The band gap, mean nearest-neighbour distance and ionisation energy of 8 films with (001) faces that contain oxygen in this table come from PBEsol calculations in the unnamed code.

| crystal | crystal structure | film | band gap (eV) | mean nearest-neighbour distance (Å) | ionisation energy (eV) |
|---|---|---|---|---|---|
| TiSiO4(001) | P2_1 | 4.8 Å | 1.02 | 1.646 | 6.278 |
| MoPbO4(001) | I4_1/a | 6.0 Å | 3.02 | 1.889 | 7.082 |
| Ti2GeSnO8(001) | Immm | 9.8 Å | 1.38 | 1.889 | 7.186 |
| HfO2(001) | rutile | 6.4 Å | 4.25 | 1.941 | 6.520 |
| ZrO2(001) | Pnma | 4.8 Å | 3.39 | 1.995 | 5.952 |
| LaRhO3(001) | Pnma | 5.4 Å | 0.15 | 2.063 | 4.359 |
| La5Bi5S2O18(001) | – | 10 Å, S at the surface | 0.30 | 2.168 | 5.876 |
| Sr3SiO(001) | Pnma | 7.0 Å | 0.17 | 2.572 | 1.979 |

Of all crystals here, HfO2(001) has the largest band gap and LaRhO3(001) the smallest. Crystals with a higher ionisation energy mostly have a larger band gap as well. Compare Ti2GeSnO8(001) and HfO2(001): the ionisation energy is higher for Ti2GeSnO8(001) (7.186 eV, against 6.520 eV), but the band gap is smaller (1.38 eV, against 4.25 eV).